Each row is one of 15 films with (110) faces that contain arsenic. The columns hold the electron affinity, minimum direct gap and mean nearest-neighbour distance. We calculated them in GPAW with PBEsol.

```
crystal         crystal structure                     film  electron affinity (eV)  minimum direct gap (eV)  mean nearest-neighbour distance (Å)
LiAsSe2(110)                 C2/m                   16.3 Å                    4.78                     0.26                               2.4688
In5Sb2As3(110)                  –  11 Å, Sb at the surface                    4.10                     0.40                               2.6393
CdGeAs2(110)                I-42d                    6.3 Å                    4.78                     0.45                               2.4581
InAs(110)             zinc blende                   12.9 Å                    4.30                     0.56                               2.6182
In2SbAs(110)                    –   9 Å, Sb at the surface                    3.86                     0.61                               2.6471
In2AsP(110)                 I-42d                    6.3 Å                    4.64                     0.80                               2.5542
GaAs(110)             zinc blende                   16.3 Å                    4.09                     0.86                               2.4533
GaB2As3(110)               Cmc2_1                    5.4 Å                    4.57                     1.03                               2.0946
CdSnAs2(110)                I-42d                    4.3 Å                    4.23                     1.14                               2.5567
BAs(110)              zinc blende                    8.4 Å                    4.84                     1.24                               2.0328
Al7As5P2(110)                   –   14 Å, P at the surface                    4.69                     1.27                               2.4114
Al5As2P3(110)                   –  10 Å, As at the surface                    4.73                     1.28                               2.3618
AlGa2As3(110)              Cmc2_1                   11.8 Å                    3.91                     1.37                               2.4348
AlAs(110)             zinc blende                   12.1 Å                    4.45                     1.49                               2.4453
YAsO4(110)               I4_1/amd                   10.0 Å                    4.16                     3.49                               1.8041
```

Compare the mean nearest-neighbour distance with the minimum direct gap. On the whole, a larger mean nearest-neighbour distance comes with a smaller minimum direct gap. In2SbAs(110) and LiAsSe2(110) break the pattern. In2SbAs(110) has the larger mean nearest-neighbour distance, at 2.6471 Å against 2.4688 Å. Its minimum direct gap, 0.61 eV, is larger than the 0.26 eV of LiAsSe2(110). Of all crystals here, YAsO4(110) has the largest minimum direct gap: 3.49 eV. LiAsSe2(110) has the smallest minimum direct gap: 0.26 eV.